Overview of the net spin moments per atom of crystals of space group C2/m

The following table contains calculated net spin moments per atom for 17 crystals of space group C2/m. The calculations were done with PBE in GPAW. The mean atomic mass follows from the formula alone and is not a result of the calculations.

| crystal | net moment per atom (μB) | mean atomic mass (u) |
|---|---|---|
| Fe3Ni2AgPt6 | 1.131 | 130.3 |
| CoNi3Pt2 | 0.764 | 104.2 |
| MnPbS2 | 0.000 | 81.6 |
| CoCu2Ag | 0.398 | 73.5 |
| MnSnS2 | 0.000 | 59.4 |
| NaCrSe2 | 0.000 | 58.2 |
| FeCo | 2.186 | 57.4 |
| Fe7Co | 2.279 | 56.2 |
| MnSnN2 | 0.000 | 50.4 |
| Ba3Ti3O8 | 0.137 | 48.8 |
| MnGeS2 | 0.000 | 47.9 |
| CrPdO2 | 0.000 | 47.6 |
| MnSnSb2O8 | 0.384 | 45.4 |
| MnGa2FeF10 | 0.643 | 31.4 |
| MnH4Br2O2 | 0.556 | 27.9 |
| Mn2P2O7 | 0.909 | 25.8 |
| MgFeS2O8 | 0.333 | 22.7 |

Within this set, the mean atomic mass and the net spin moment per atom vary without any evident connection.